Computed with PBEsol+D3(BJ) (GPAW): density, band gap, lattice parameter b and lattice parameter a for 6 crystals of space group Pmm2 that contain selenium.

| crystal | density (g/cm³) | band gap (eV) | b (Å) | a (Å) |
|---|---|---|---|---|
| CdHgSeS | 6.8 | 0.0 | 4.1974 | 4.1879 |
| Zn2Cd4Te5Se | 6.1 | 0.8 | 4.3708 | 4.3701 |
| ZnCdSeS | 5.3 | 1.0 | 4.0080 | 3.9562 |
| Al2Se2BrCl | 4.3 | 1.1 | 5.1105 | 3.4961 |
| Mg2Cd4Te5Se | 5.3 | 1.2 | 4.4775 | 4.4765 |
| MgCdSeS | 4.2 | 1.7 | 4.1310 | 4.1274 |

Where the density is higher, the band gap is mostly smaller. An exception: Mg2Cd4Te5Se has a higher density than Al2Se2BrCl (5.3 g/cm³, 4.3 g/cm³), and still its band gap is larger (1.2 eV, 1.1 eV).